**Crystals of space group Pm that contain selenium: lattice parameter b, formation energy, density and effective electron mass**

Here are 8 crystals of space group Pm that contain selenium with their lattice parameter b, formation energy, density and effective electron mass. The values were calculated with PBE+D3(BJ), using GPAW.

```
crystal	b (Å)	formation energy (eV/atom)	density (g/cm³)	electron mass (mₑ)
W2Mo2SeS7	3.170	-0.95	6.789	0.6
Al8Te3Se3S2	3.817	-0.54	3.611	0.6
ZrHf3Se3S5	3.655	-1.56	6.240	0.4
Bi3SbTe3Se3	4.238	-0.26	7.522	0.1
In4Te2SeS	4.133	-0.38	5.535	0.1
ScSb3Te4Se2	4.107	-0.48	6.178	0.3
AlGa2In5Te3Se5	4.035	-0.40	5.320	0.1
ScSb3Te5Se	4.159	-0.43	6.268	0.2
```

The lattice parameter b ranges from 3.170 Å for W2Mo2SeS7 up to 4.238 Å for Bi3SbTe3Se3. As a rough guide, the crystals whose formation energy is higher are mostly also the ones whose lattice parameter b is larger. The tendency does not hold for W2Mo2SeS7 and ZrHf3Se3S5. Although W2Mo2SeS7 has a higher formation energy (-0.95 eV/atom against -1.56 eV/atom), its lattice parameter b (3.170 Å) is smaller than that of ZrHf3Se3S5 (3.655 Å). Averaged over the 4 crystals that contain sulfur, the lattice parameter b is 3.694 Å. For the remaining crystals the mean is 4.135 Å.